Listed below are the elastic constant C13 and band gap of 6 crystals that contain sulfur. The values were calculated with VASP at the r2SCAN level.

```
crystal,structure,C13 (GPa),band gap (eV)
PdS,NiAs type,113.8,0.00
PdS,P4_2/mmc,102.6,0.00
Mg2InCuS4,I-42m,56.9,1.56
SnPb2S3,P-3m1,44.0,0.27
Mg4TeS3,P3m1,34.8,1.89
HgS,P3_221,11.7,1.87
```

In most cases, the band gap is smaller where the elastic constant C13 is higher. An exception is provided by Mg2InCuS4 and SnPb2S3: Mg2InCuS4 has the higher elastic constant C13 (56.9 GPa against 44.0 GPa), yet its band gap is larger (1.56 eV against 0.27 eV).